Band gap and isotopically pure lattice thermal conductivity at 300 K of crystals of space group R3m

The entries in the table are the band gap and isotopically pure lattice thermal conductivity at 300 K of 12 crystals of space group R3m, computed with r2SCAN in VASP 6.6.1. The mean atomic mass is simply obtained from the formula, whereas the other values come from the calculations.

\begin{tabular}{lrrr}
\hline
crystal & mean atomic mass (u) & band gap (eV) & lattice thermal conductivity at 300 K, single isotopes (W/(m K)) \\
\hline
AlSiP & 28.7 & 1.387 & 88.03 \\
Si7Ge & 33.7 & 0.732 & 85.02 \\
GaSiP & 42.9 & 1.253 & 60.26 \\
Al3Ga2As3P2 & 50.7 & 1.609 & 39.03 \\
InSiP & 58.0 & 1.133 & 38.85 \\
AlGaB2N4 & 21.8 & 3.236 & 21.25 \\
Zn2BeS3 & 39.3 & 3.440 & 19.17 \\
InAlSb2 & 96.3 & 0.843 & 18.45 \\
AlGaBi2 & 128.7 & 0.000 & 18.42 \\
MgTe & 76.0 & 3.135 & 15.49 \\
AlBSbAs & 58.6 & 0.000 & 13.33 \\
AlInBi2 & 139.9 & 0.000 & 7.68 \\
\hline
\end{tabular}

Of the crystals listed, AlSiP has the highest isotopically pure lattice thermal conductivity at 300 K, 88.03 W/(m K), and AlInBi2 the lowest, 7.68 W/(m K). On the whole, the mean atomic mass is lower where the isotopically pure lattice thermal conductivity at 300 K is higher. An exception is found in GaSiP and AlGaB2N4, where the crystal with the higher isotopically pure lattice thermal conductivity at 300 K, GaSiP (60.26 W/(m K) against 21.25 W/(m K)), has the higher mean atomic mass, 42.9 u against 21.8 u. Only one element differs between the members of the series AlSiP 88.03 W/(m K), GaSiP 60.26 W/(m K), InSiP 38.85 W/(m K), moving down a group, and the isotopically pure lattice thermal conductivity at 300 K decreases throughout.